### Crystals of space group P-3m1 that contain tungsten and their calculated minimum optical phonon frequency, mean nearest-neighbour distance and phonon-limited resistivity at 300 K

For 6 crystals of space group P-3m1 that contain tungsten, the table gives the minimum optical phonon frequency, mean nearest-neighbour distance and phonon-limited resistivity at 300 K. These are calculated values, obtained with PBEsol in the unnamed plane-wave code.

```
crystal  min. optical phonon at Γ (cm⁻¹)  mean nearest-neighbour distance (Å)  resistivity from phonons at 300 K (μΩ cm)
NbW2                              156.42                               2.7557                                          4
TaW2                              152.51                               2.7534                                          4
W2Mo                              158.94                               2.7235                                          5
TiAlWC                             87.87                               2.2654                                         19
WMo3N4                             94.25                               2.1498                                         15
VWC2                              194.41                               2.1307                                         28
```

In most of the table, the mean nearest-neighbour distance falls as the phonon-limited resistivity at 300 K rises, so that a higher phonon-limited resistivity at 300 K tends to come with a smaller mean nearest-neighbour distance. One exception: TiAlWC has a higher phonon-limited resistivity at 300 K than WMo3N4 (19 μΩ cm against 15 μΩ cm), while its mean nearest-neighbour distance is larger (2.2654 Å against 2.1498 Å).